Computed density of states near the Fermi level and defect formation energy for point defects in crystals that contain aluminium

We tabulate the density of states near the Fermi level and defect formation energy for 13 point defects in crystals that contain aluminium. Every entry was calculated. The method is PBEsol, and the program is Quantum ESPRESSO 7.5.

| crystal | crystal structure | defect | DOS within 0.4 eV of the Fermi level (states/eV per atom) | defect formation energy (eV) |
|---|---|---|---|---|
| ZrHfAl2Ni2 | P-62m | Ni vacancy (site 3 of 3), cell of 35 atoms | 0.5 | 1.7 |
| Zr2Al | P6_3/mmc | Zr vacancy (11-fold site), cell of 35 atoms | 1.0 | 2.7 |
| Al3GaAs2N2 | R3m | Ga-on-As antisite (next to 4 Al), cell of 32 atoms | 0.2 | 1.1 |
| Al3CuPt | P3m1 | Cu-on-Al antisite (next to 6 Al, 3 Cu and 2 Pt), cell of 30 atoms | 0.2 | 0.5 |
| Zr4Al2CO | P-3m1 | Al vacancy, cell of 31 atoms | 0.5 | 2.8 |
| Al2CuRh | Pmm2 | Rh vacancy (site 3 of 3), cell of 23 atoms | 0.3 | 2.0 |
| AlRu | P4/mmm | Ru-on-Al antisite, −2.4% biaxial strain in the (001) plane, cell of 32 atoms | 0.8 | 3.6 |
| Al4Ga2As3N3 | P3m1 | As-on-N antisite (next to 4 Al), cell of 36 atoms | 0.1 | 1.0 |
| AlPtMo6 | Pm-3 | C interstitial, cell of 33 atoms | 0.6 | 2.2 |
| Al2Ga2SbN3 | Pm | Sb-on-Ga antisite (next to 1 N), cell of 32 atoms | 0.1 | 0.8 |
| Ti3AlO6 | R3 | Ti vacancy (site 1 of 3), cell of 39 atoms | 0.5 | 1.8 |
| Al6Fe | Cmcm | Fe vacancy, cell of 27 atoms | 0.4 | 1.1 |
| TiNbAlC | P-3m1 | Nb vacancy, cell of 31 atoms | 0.4 | 4.5 |

Crystals with a higher density of states near the Fermi level mostly have a higher defect formation energy as well. This is a tendency, not a strict rule. Compare the C interstitial in AlPtMo6 with the Nb vacancy in TiNbAlC. The density of states near the Fermi level is higher for the C interstitial in AlPtMo6, at 0.6 states/eV per atom against 0.4 states/eV per atom. The defect formation energy of the C interstitial in AlPtMo6, 2.2 eV, is nevertheless lower than that of the Nb vacancy in TiNbAlC, 4.5 eV. The Nb vacancy in TiNbAlC has the highest defect formation energy in the table, at 4.5 eV. The Cu-on-Al antisite in Al3CuPt has the lowest, at 0.5 eV. The mean defect formation energy is 1.0 eV for the 3 crystals that contain gallium. It is 2.3 eV for the others.

The defects are neutral. Their energies are for atoms exchanged with the pure elements.